## Calculated volume per atom and density of crystals that contain bromine

The table lists the volume per atom and density of 7 crystals that contain bromine, calculated with PBEsol+SOC in VASP 6.6.1. Mean atomic mass is determined by the formula and was not computed.

```
crystal         structure  volume per atom (Å³)  density (g/cm³)  mean atomic mass (u)
LiBr            rock salt                  19.8             3.64                  43.4
KBr             rock salt                  35.1             2.81                  59.5
RbBr            rock salt                  40.2             3.42                  82.7
AgBr            rock salt                  22.9             6.82                  93.9
CsBr            CsCl type                  38.1             4.63                 106.4
CsPbBr3  cubic perovskite                  40.5             4.76                 116.0
TlBr            CsCl type                  30.0             7.87                 142.1
```

The density ranges from 2.81 g/cm³ for KBr to 7.87 g/cm³ for TlBr. The data show a general trend of density rising with mean atomic mass. Compared with LiBr, KBr has a higher mean atomic mass (59.5 u against 43.4 u), while its density is lower (2.81 g/cm³ against 3.64 g/cm³). KBr is the less dense of the two even though its atoms are heavier. The reason is volume: its volume per atom is 35.1 Å³, compared with 19.8 Å³ for LiBr, and density equals mean atomic mass divided by volume per atom. Mean density: 4.17 g/cm³ for the 4 crystals that have the rock-salt structure, 5.75 g/cm³ for the rest.